For 10 crystals of space group Cmcm, I calculated the formation energy, mean nearest-neighbour distance and density with PBE, using VASP 6.6.1. The values are collected below.

| crystal | formation energy (eV/atom) | mean nearest-neighbour distance (Å) | density (g/cm³) |
|---|---|---|---|
| BaSrHf2O6 | -3.3974 | 2.221 | 7.85 |
| BaCaZr2O6 | -3.2846 | 2.206 | 5.32 |
| Hf3GeO8 | -3.0140 | 1.995 | 8.51 |
| SrPb | -0.5541 | 3.326 | 6.54 |
| CoPtRuSi6 | -0.4025 | 2.394 | 6.56 |
| Al2GaP3 | -0.2460 | 2.351 | 2.97 |
| Al2GaAs3 | -0.1352 | 2.470 | 4.21 |
| AgAu2 | -0.0514 | 2.923 | 15.54 |
| LaMg2 | -0.0367 | 3.338 | 3.65 |
| Pd2Pt | -0.0204 | 2.774 | 14.71 |

As a rule, though not without exceptions, a larger mean nearest-neighbour distance goes together with a higher formation energy in this table. An exception is SrPb: its mean nearest-neighbour distance (3.326 Å) is larger than that of Al2GaAs3 (2.470 Å), yet its formation energy (-0.5541 eV/atom) is lower than that of Al2GaAs3 (-0.1352 eV/atom). Hf3GeO8 shows the smallest mean nearest-neighbour distance (1.995 Å), and LaMg2 the largest (3.338 Å).